**Crystals of the CdI2 type that contain tungsten: density and lattice parameter a**

We look at the density and lattice parameter a of 8 crystals of the CdI2 type that contain tungsten. The numbers are calculated, not measured. The method is PET-OMat-S, and the program is UPET 0.3.1.

```
crystal  density (g/cm³)   a (Å)
TaW2                18.1  4.5508
Ta2W                17.3  4.5978
AgW2                16.0  4.6323
W2Mo                16.0  4.4925
NbW2                15.2  4.5628
TiW2                14.3  4.4677
WMo2                13.1  4.4806
Nb2W                11.7  4.6188
```

Compare the density with the lattice parameter a. No clear pattern connects the two in this table. The lattice parameter a is largest for AgW2 (4.6323 Å). It is smallest for TiW2 (4.4677 Å).